# A table of films that contain nickel and their work function and density of states near the Fermi level

This table covers 18 films that contain nickel. Its columns show the work function and density of states near the Fermi level. Each value is the result of a calculation with vdW-DF-cx, done in SIESTA. A separate method, PBEsol, was used earlier to relax the crystal structures.

| crystal | crystal structure | film | work function (eV) | DOS within 0.2 eV of the Fermi level (states/eV per atom) |
|---|---|---|---|---|
| NiPd3(001) | C2/c | 6.6 Å | 5.231 | 1.82 |
| BeNi(110) | CsCl type | 11.0 Å | 5.226 | 0.41 |
| NiPt(11-20) | WC type | 9.4 Å | 4.940 | 1.65 |
| NiSi(010) | Pmmn | 11.4 Å | 4.809 | 0.35 |
| NiMo(101) | P4/mmm | 10.7 Å | 4.772 | 1.01 |
| Al2NiRu(110) | P4/mmm | 6.3 Å | 4.709 | 0.48 |
| Fe5CoNi2(010) | Cmm2 | 9.6 Å | 4.690 | 1.09 |
| Ni2AuSn(001) | Cmcm | 8.6 Å | 4.655 | 0.70 |
| NiCu(001) | C2/m | 17.0 Å | 4.618 | 1.23 |
| TaNi3(100) | Pmmn | 4.2 Å | 4.609 | 0.73 |
| Zn2NiPt(110) | Pmmm | 8.6 Å | 4.565 | 0.38 |
| Al2Ni(100) | Immm | 6.2 Å | 4.369 | 0.40 |
| Ni3Sn2Sb2(001) | C2/m | 15.3 Å | 4.307 | 0.51 |
| Al4Ni3(001) | C2/m | 9.1 Å | 4.271 | 0.53 |
| CoNiRu(11-20) | P3m1 | 6.4 Å | 4.243 | 1.48 |
| FeNi(100) | P4/nmm | 3.7 Å | 4.078 | 1.28 |
| Al3Ni(11-20) | R-3m | 7.0 Å | 4.062 | 0.51 |
| FeNiB(010) | Ima2 | 7.5 Å | 3.708 | 0.80 |

In this set, the density of states near the Fermi level does not track the work function. The two seem unrelated. By work function, NiSi(010) and NiMo(101) are almost twins, at 4.809 eV and 4.772 eV. By density of states near the Fermi level they are not. It is 0.35 states/eV per atom for NiSi(010) and 1.01 states/eV per atom for NiMo(101). The density of states near the Fermi level ranges from 0.35 states/eV per atom for NiSi(010) up to 1.82 states/eV per atom for NiPd3(001).